Crystals that contain tin: maximum zone-centre phonon frequency without LO shift and formation energy

The table below gives the maximum zone-centre phonon frequency without LO shift and formation energy of 6 crystals that contain tin, calculated with MACE-MPA-0 in MACE.

<table>
<tr><th>crystal</th><th>max. phonon at Γ, no LO shift (cm⁻¹)</th><th>formation energy (eV/atom)</th></tr>
<tr><td>GeSnO4 (F-43m)</td><td>920</td><td>-1.51</td></tr>
<tr><td>CuSn3O4 (P4/mmm)</td><td>494</td><td>-0.92</td></tr>
<tr><td>Zn5SnSe3S3 (P3m1)</td><td>322</td><td>-0.65</td></tr>
<tr><td>NiCu2Sn (Pm)</td><td>209</td><td>-0.06</td></tr>
<tr><td>Ni3Ag3Sn2 (Pm)</td><td>206</td><td>0.02</td></tr>
<tr><td>CuAg2Sn (Pmn2_1)</td><td>150</td><td>0.04</td></tr>
</table>

If we sort the table by maximum zone-centre phonon frequency without LO shift, GeSnO4 comes out on top with 920 cm⁻¹ and CuAg2Sn at the bottom with 150 cm⁻¹. The order by formation energy and the order by maximum zone-centre phonon frequency without LO shift are exact mirror images.